For 8 crystals that contain silicon, the table gives the band gaps as calculated with LDA. The calculations were run in GPAW. I should mention that the geometries were relaxed with PBEsol before these calculations were done. The mean atomic mass needs no calculation of this kind, since it follows from the formula of each crystal. Keep in mind that LDA usually gives band gaps that are smaller than those found in measurements.

| crystal | mean atomic mass (u) | band gap (eV) |
|---|---|---|
| ZrSi3O8 (P3m1) | 25.3 | 4.6 |
| SiC3 (P3m1) | 16.0 | 1.1 |
| Si3C (R3) | 24.1 | 0.5 |
| Si3Ge (R3m) | 39.2 | 0.4 |
| ZrTiSi4 (Amm2) | 41.9 | 0.0 |
| TiNiSi2 (Pmmn) | 40.7 | 0.0 |
| CeCu2Si2 (I4/mmm) | 64.7 | 0.0 |
| Ni4SiGe (Pmc2_1) | 55.9 | 0.0 |

There is a general tendency for the band gap to fall as the mean atomic mass rises, though not in every case. Compare ZrSi3O8 and SiC3: the mean atomic mass is higher for ZrSi3O8 (25.3 u, against 16.0 u), but the band gap is larger (4.6 eV, against 1.1 eV).